## Crystals of three elements compared by density, volume per atom and minimum optical phonon frequency

Here 8 crystals of three elements appear with their density, volume per atom and minimum optical phonon frequency, each computed with PET-MAD-S 1.6 using UPET.

| crystal | density (g/cm³) | volume per atom (Å³) | min. optical phonon at Γ (cm⁻¹) |
|---|---|---|---|
| Mg4HfN4 (P-43m) | 4.7 | 12.95 | 208 |
| SiGeO4 (I4_1md) | 5.3 | 8.55 | 201 |
| LiBC (P6_3/mmc) | 2.2 | 7.53 | 171 |
| VWGe4 (C2/m) | 9.9 | 14.70 | 135 |
| NbPtRu2 (Heusler) | 13.5 | 15.04 | 129 |
| GaCu6Sn (Pmm2) | 9.0 | 13.08 | 99 |
| Si3GeSn2 (Imm2) | 4.3 | 25.15 | 65 |
| In2TeC (R3m) | 6.2 | 24.83 | 61 |

The table shows a tendency for the minimum optical phonon frequency to decrease as the volume per atom increases. Mg4HfN4 breaks the pattern relative to LiBC. Its volume per atom is larger (12.95 Å³ against 7.53 Å³), and still its minimum optical phonon frequency is higher (208 cm⁻¹ against 171 cm⁻¹).